# On the transverse speed of sound and Young's modulus of crystals of space group Imm2

Calculations with SevenNet-l3i5 in SevenNet were made for 14 crystals of space group Imm2, and the transverse speed of sound and Young's modulus obtained from them are listed below.

```
crystal     transverse speed of sound (km/s)  Young's modulus (GPa)
TiTaNbC3                               4.452                 447.43
MoSi2C3                                4.016                 204.07
ZrHfTi2VN5                             3.830                 296.35
TaNbP2                                 3.367                 254.25
Co3Ni                                  2.733                 178.17
AlIn2SbAs2                             2.041                  53.92
Si2Ge2PbC                              1.963                  58.79
CoNiIrSi6                              1.906                  66.11
ZnCdHgS3                               1.776                  46.34
Zn3CdHgSe5                             1.739                  46.57
ZnCdHgSe3                              1.597                  41.92
CoCu3Pt3                               1.585                 104.40
ZnCdHgTe3                              1.511                  37.46
MoSnTe2S2                              1.116                  17.06
```

In most cases, a crystal with a higher Young's modulus than another also had a higher transverse speed of sound. An exception was found in CoCu3Pt3 and AlIn2SbAs2. Although the Young's modulus was higher for CoCu3Pt3 (104.40 GPa) than for AlIn2SbAs2 (53.92 GPa), the transverse speed of sound of CoCu3Pt3 was lower: 1.585 km/s against 2.041 km/s.

Among the crystals of the table, TiTaNbC3 had the highest transverse speed of sound, at 4.452 km/s, and MoSnTe2S2 the lowest, at 1.116 km/s. Crystals that contain carbon, of which there were 3, had a mean transverse speed of sound of 3.477 km/s, compared with 2.109 km/s for all others. The series ZnCdHgS3 1.776 km/s, ZnCdHgSe3 1.597 km/s, ZnCdHgTe3 1.511 km/s showed a steady fall of the transverse speed of sound as one element was replaced by the next one down its group.